### Table of mean nearest-neighbour distance, formation energy and density for crystals that contain silicon

11 crystals that contain silicon were calculated with SevenNet-l3i5 in SevenNet 0.13.0. The table gives their mean nearest-neighbour distance, formation energy and density.

| crystal | mean nearest-neighbour distance (Å) | formation energy (eV/atom) | density (g/cm³) |
|---|---|---|---|
| TiPtSi (Pnma) | 2.49 | -1.019 | 10.000 |
| WMoSi2C4 (P3m1) | 1.93 | 0.176 | 6.840 |
| LaFe3Si2 (P6/mmm) | 2.48 | -0.502 | 6.828 |
| TaVSi4 (Amm2) | 2.49 | -0.400 | 6.812 |
| TiNiSi4 (Amm2) | 2.42 | -0.314 | 4.530 |
| SiGeAs2O (Cc) | 2.00 | -0.511 | 4.215 |
| ZrSi4C5 (I-4) | 1.92 | -0.195 | 3.859 |
| Si2SnO6 (C222) | 1.66 | -2.266 | 3.020 |
| Si2N2O (Imm2) | 1.68 | -1.638 | 2.710 |
| Si2SnCO8 (P3m1) | 1.54 | -1.836 | 2.452 |
| SiO2 (Cc) | 1.62 | -2.799 | 2.102 |

The formation energy ranges from -2.799 eV/atom for SiO2 to 0.176 eV/atom for WMoSi2C4. As a rule, the entries with higher formation energies also show higher densities. ZrSi4C5 and TiPtSi go against this: ZrSi4C5 has the higher formation energy (-0.195 eV/atom against -1.019 eV/atom), yet its density is lower, 3.859 g/cm³ against 10.000 g/cm³. Averaged over the 5 crystals that contain oxygen, the formation energy is -1.810 eV/atom. The remaining entries average -0.376 eV/atom.